### Computed mean nearest-neighbour distance, density of states near the Fermi level and work function for films with (001) faces that contain oxygen

Using PBEsol in SIESTA 5.4.2, we calculated the mean nearest-neighbour distance, density of states near the Fermi level and work function of 11 films with (001) faces that contain oxygen, and the results are collected in the table below.

| crystal | crystal structure | film | mean nearest-neighbour distance (Å) | DOS within 0.2 eV of the Fermi level (states/eV per atom) | work function (eV) |
|---|---|---|---|---|---|
| MoO2(001) | P4_2/mnm | 6.4 Å | 1.8686 | 0.32 | 4.511 |
| Sr2CrO4(001) | I4/mmm | 12.7 Å | 2.0904 | 0.40 | 2.201 |
| Ba2MoO4(001) | I4/mmm | 6.7 Å | 2.2469 | 0.47 | 0.589 |
| RuO2(001) | rutile | 7.7 Å | 1.8877 | 0.49 | 4.293 |
| FeNiCuO3(001) | – | 13 Å, Cu at the surface | 2.0241 | 0.62 | 4.784 |
| Fe2NiO3(001) | – | 13 Å, Fe at the surface | 2.0582 | 0.68 | 3.811 |
| Sr2CuO4(001) | I4/mmm | 18.3 Å | 2.0897 | 0.73 | 3.563 |
| CrFeNiO3(001) | – | 13 Å, Cr at the surface | 2.0778 | 0.83 | 2.827 |
| SrNiO2(001) | Cmcm | 3.7 Å | 1.9722 | 0.84 | 3.051 |
| FeCoNiO3(001) | – | 13 Å, Co at the surface | 2.0615 | 1.26 | 3.885 |
| CsO2(001) | I4/mmm | 14.3 Å | 1.8498 | 2.27 | 3.920 |

The work function and the mean nearest-neighbour distance pull in opposite directions for most of these crystals, a larger work function generally coming with a smaller mean nearest-neighbour distance. The trend is not without exceptions. The work function of FeNiCuO3(001) is larger than that of CsO2(001), 4.784 eV compared with 3.920 eV, but the mean nearest-neighbour distance of FeNiCuO3(001) is larger: 2.0241 Å against 1.8498 Å. No crystal in the table has a work function above that of FeNiCuO3(001), which comes to 4.784 eV, and none falls below that of Ba2MoO4(001), at 0.589 eV.